For 10 hafnium vacancies, the table gives outward shift of the neighbours and defect formation energy as calculated with SevenNet-0 in SevenNet 0.13.0.

\begin{tabular}{lrrrr}
\hline
crystal & crystal structure & defect & mean outward shift of neighbours (Å) & defect formation energy (eV) \\
\hline
Hf2TiNbO8 & Pmmm & Hf vacancy (site 1 of 2), cell of 35 atoms & 0.227 & 8.4 \\
Hf2Pd & I4/mmm & Hf vacancy, cell of 26 atoms & -0.026 & 2.5 \\
HfO2 & I4\_1/amd & Hf vacancy, cell of 29 atoms & 0.151 & 6.2 \\
HfTiN2 & Cm & Hf vacancy (site 3 of 3), cell of 23 atoms & 0.077 & 3.3 \\
HfTaNbC3 & P3m1 & Hf vacancy, cell of 23 atoms & 0.067 & 5.3 \\
Hf2SnC & P6\_3/mmc & Hf vacancy, cell of 31 atoms & 0.136 & 3.7 \\
Hf3TiC3N & R3m & Hf vacancy (site 1 of 3), cell of 31 atoms & 0.075 & 6.6 \\
Hf2Si2PI & P4mm & Hf vacancy (next to 4 P and 4 Si), cell of 23 atoms & -0.117 & 4.7 \\
ZrHfN2 & Pm & Hf vacancy (site 1 of 3), cell of 23 atoms & 0.126 & 3.0 \\
SrHfO3 & cubic perovskite & Hf vacancy, cell of 39 atoms & 0.026 & 16.5 \\
\hline
\end{tabular}

The defect formation energy is highest for the Hf vacancy in SrHfO3 and lowest for the Hf vacancy in Hf2Pd, at 16.5 eV and 2.5 eV. In this table, defect formation energy and outward shift of the neighbours show no clear relation. Averaged over the 3 crystals that contain oxygen, the defect formation energy is 10.4 eV, against 4.2 eV for the others. Only neutral defects are considered, and atoms added or removed are exchanged with the pure elements.